I calculated the bulk modulus and volume per atom of 8 crystals that contain tin with PET-MAD-S 1.6+D3(BJ), using UPET, and the values are collected below.

```
crystal,structure,bulk modulus (GPa),volume per atom (Å³)
CdCu4HgSn2Te8,Amm2,49,29.8
Ge2SnN4,P2_1/m,164,13.6
PtSnS4,P2/m,46,20.7
ZrSn3Se8,P-3m1,36,26.0
PtSnS4,C2/m,45,20.8
Pt3SnS8,P-3m1,49,19.7
Si2SnN4,Imma,263,9.8
MgSnPbBr6,P312,33,31.5
```

The bulk modulus and the volume per atom tend to run against each other: a higher bulk modulus mostly comes with a smaller volume per atom. An exception to this tendency: CdCu4HgSn2Te8 has a bulk modulus of 49 GPa, above the 45 GPa of PtSnS4 (C2/m), but its volume per atom (29.8 Å³) is larger than that of PtSnS4 (C2/m) (20.8 Å³). Of all entries, Si2SnN4 shows the highest bulk modulus, at 263 GPa, while the lowest bulk modulus belongs to MgSnPbBr6, at 33 GPa.